# Calculated distance to the site's neighbours, maximum gap near the Fermi level and change in volume per atom of iodine-doped crystals

For 14 iodine-doped crystals, the distance to the site's neighbours, maximum gap near the Fermi level and change in volume per atom were determined by calculation. The method was rVV10 and the code was the unnamed code.

```
crystal     crystal structure                     defect  mean distance to neighbours (Å)  max. gap near the Fermi level (eV)  change in volume (%)
Hf2PtS6                 P-3m1  I-doped, cell of 36 atoms                           2.9662                               0.579                 2.147
GeS2                 P4_2/nmc  I-doped, cell of 24 atoms                           2.7471                               0.512                 5.593
WMoS4                   P-6m2  I-doped, cell of 24 atoms                           2.8532                               0.566                 3.405
BiSbTeSe2                 R3m  I-doped, cell of 35 atoms                           3.3982                               0.292                 1.180
Ge2SeS                 Pmn2_1  I-doped, cell of 32 atoms                           3.0173                               0.842                 2.135
GaS                  P6_3/mmc  I-doped, cell of 32 atoms                           2.8461                               0.827                 3.127
GeBi2Te4                  R3m  I-doped, cell of 28 atoms                           3.2505                               0.236                 1.373
Sb2Se3                   Pnma  I-doped, cell of 40 atoms                           3.2194                               0.612                 2.107
W4Se7S                     Pm  I-doped, cell of 24 atoms                           2.8422                               0.676                 1.444
Bi2Se3                   R-3m  I-doped, cell of 35 atoms                           3.2394                               0.233                 2.194
Zr2Hf3SeS9                 Cm  I-doped, cell of 30 atoms                           2.9968                               0.922                 2.889
HfSe2               CdI2 type  I-doped, cell of 27 atoms                           3.0029                               0.586                 1.616
MoS2                      R3m  I-doped, cell of 48 atoms                           2.8167                               0.676                 2.306
BiTeF                  P6_3mc  I-doped, cell of 24 atoms                           3.2347                               0.841                 0.492
```

On the whole, the data show an inverse tendency, with a smaller distance to the site's neighbours mostly found alongside a larger change in volume per atom. Comparing I-doped Bi2Se3 with I-doped W4Se7S illustrates a departure from the trend. With a change in volume per atom of 2.194 % against 1.444 %, I-doped Bi2Se3 might be expected to follow the pattern, yet its distance to the site's neighbours of 3.2394 Å is larger than the 2.8422 Å found for I-doped W4Se7S. Of the crystals considered, I-doped GeS2 has the largest change in volume per atom, at 5.593 %, whereas I-doped BiTeF has the smallest, at 0.492 %.